### Results for crystals of space group P4/mmm that contain lanthanum: Poisson's ratio, density and longitudinal speed of sound

Each row gives the calculated Poisson's ratio, density and longitudinal speed of sound for one of 8 crystals of space group P4/mmm that contain lanthanum. The calculations used MACE-MPA-0, run in MACE 0.3.16.

```
crystal    Poisson's ratio  density (g/cm³)  longitudinal speed of sound (km/s)
NaLaSn2O6            0.290            6.051                               6.471
La2ScInO6            0.293            6.319                               6.361
KLaSn2O6             0.266            6.147                               6.464
RbLaSn2O6            0.253            6.620                               6.182
LiLaSn2O6            0.294            5.904                               6.475
AcLa                 0.209            7.399                               2.482
KLaHf2O6             0.279            7.474                               6.248
LaMg2Mn              0.221            4.287                               3.795
```

A higher longitudinal speed of sound generally goes with a higher Poisson's ratio. Compare NaLaSn2O6 and La2ScInO6. The longitudinal speed of sound is higher for NaLaSn2O6 (6.471 km/s) than for La2ScInO6 (6.361 km/s), while the Poisson's ratio is lower for NaLaSn2O6 (0.290) than for La2ScInO6 (0.293). At the two ends of the range in Poisson's ratio stand LiLaSn2O6, with 0.294, and AcLa, with 0.209. Replacing one element by the next member of its group lowers the Poisson's ratio at each step: LiLaSn2O6 0.294, NaLaSn2O6 0.290, KLaSn2O6 0.266, RbLaSn2O6 0.253.